### Crystals that contain phosphorus: effective hole masses

Here we have 10 crystals that contain phosphorus, and the table gives their effective hole masses as we calculate them with PBE+D3(BJ) in CP2K. The structures we start from come out of an earlier relaxation with r2SCAN, not with the method used here. We work out the mean atomic mass from the formula, so it isn't a result of the calculations.

| crystal | structure | hole mass (mₑ) | mean atomic mass (u) |
|---|---|---|---|
| Al4GaP5 | Imm2 | 0.321 | 33.3 |
| GaIn2AsP2 | Cm | 0.083 | 72.7 |
| AlGaInAsP2 | Cm | 0.193 | 58.1 |
| Al2GaAsP2 | Cm | 0.264 | 43.4 |
| PbP2H5CI3 | Amm2 | 0.730 | 55.6 |
| NaSrIn3P4 | P-43m | 0.164 | 64.3 |
| Al3Ga2InAs2P4 | Cm | 0.237 | 50.7 |
| SnP2H5CI3 | Amm2 | 0.796 | 48.2 |
| GeP2H5CI3 | Amm2 | 0.965 | 44.4 |
| AlGa2In3As2P4 | Cm | 0.141 | 65.4 |

The effective hole mass runs from 0.083 mₑ for GaIn2AsP2 up to 0.965 mₑ for GeP2H5CI3. The table shows a clear tendency. Crystals whose effective hole mass is larger mostly have a mean atomic mass that is lower. Not every pair follows it. PbP2H5CI3 has an effective hole mass of 0.730 mₑ and Al2GaAsP2 one of 0.264 mₑ, but the mean atomic mass of PbP2H5CI3 is 55.6 u, which is higher than the 43.4 u of Al2GaAsP2. Now look at SnP2H5CI3 and Al4GaP5, which give another exception. The effective hole mass of SnP2H5CI3 is larger (0.796 mₑ versus 0.321 mₑ), but its mean atomic mass comes out higher than that of Al4GaP5 (48.2 u versus 33.3 u). In the series GeP2H5CI3 0.965 mₑ, SnP2H5CI3 0.796 mₑ, PbP2H5CI3 0.730 mₑ, one element moves down its group, and the effective hole mass drops at every step. If we split the table, the 3 crystals that contain carbon average 0.830 mₑ in effective hole mass, while the rest average 0.200 mₑ.